Computed band gaps of crystals that contain sulfur

The following 10 crystals that contain sulfur were calculated with WC. The program was FLEUR MaX-R8.1. The table shows their band gaps. A prior relaxation with PBEsol provided the crystal structures. Unlike the other columns, the mean atomic mass requires no calculation. The formula determines it.

| crystal | structure | mean atomic mass (u) | band gap (eV) |
|---|---|---|---|
| Li3NbS4 | P-43m | 30.25 | 2.805 |
| ZnS | wurtzite | 48.72 | 2.122 |
| Ga2Cu2SeS3 | C2 | 55.21 | 0.507 |
| MgCd2S3 | P3m1 | 57.55 | 1.469 |
| Ga2HgS4 | I-4 | 66.90 | 1.580 |
| Cd2SO | P4/mmm | 68.22 | 0.000 |
| SnS | rock salt | 75.38 | 0.000 |
| Zn2Hg2SeS3 | P3m1 | 88.39 | 0.000 |
| Sn4Pb2Se3S3 | P2/m | 101.86 | 0.000 |
| BaPb2S3 | P-3m1 | 107.98 | 1.086 |

Take Ga2HgS4, with a mean atomic mass of 66.90 u, and Cd2SO, with 68.22 u. The two are close. The band gap, at 1.580 eV and 0.000 eV, is not. Crystals with a higher mean atomic mass tend to have a smaller band gap. The rule is not strict. BaPb2S3 is an exception. Its mean atomic mass is higher than that of Cd2SO (107.98 u against 68.22 u). Yet its band gap, 1.086 eV, is larger than that of Cd2SO, 0.000 eV. With WC, calculated band gaps tend to fall below measured values. Calculations of this kind do not show whether all of these crystals can be made. Some of them exist only on paper.